Listed below are the density of states near the Fermi level and maximum atomic spin moment of 7 films that contain iron, as calculated using LDA (VWN) and the FLEUR code. These calculations were performed on structures relaxed earlier with PBEsol.

| crystal | crystal structure | film | DOS within 0.2 eV of the Fermi level (states/eV per atom) | max. spin moment of an atom (μB) |
|---|---|---|---|---|
| Fe7Ru2(111) | – | 7 Å, Ru at the surface | 1.5 | 2.4 |
| FeRu2(0001) | – | 13 Å, Fe at the surface | 1.4 | 2.4 |
| FeCo3(110) | Pmmm | 8.0 Å | 1.1 | 2.7 |
| Fe3Pt(111) | Cu3Au type | 8.5 Å | 1.3 | 2.7 |
| FeCo(100) | Cmmm | 9.7 Å | 1.2 | 2.8 |
| FePt(110) | P4/mmm | 5.7 Å | 1.1 | 3.1 |
| FePd3(111) | Cu3Au type | 4.4 Å | 1.0 | 3.3 |

The maximum atomic spin moment tends to be smaller where the density of states near the Fermi level is higher, although the trend is not strict. An exception is FeCo(100): its density of states near the Fermi level (1.2 states/eV per atom) is higher than that of FeCo3(110) (1.1 states/eV per atom), yet its maximum atomic spin moment (2.8 μB) is larger than that of FeCo3(110) (2.7 μB). Among the crystals considered, Fe7Ru2(111) has the highest density of states near the Fermi level (1.5 states/eV per atom) and FePd3(111) the lowest (1.0 states/eV per atom).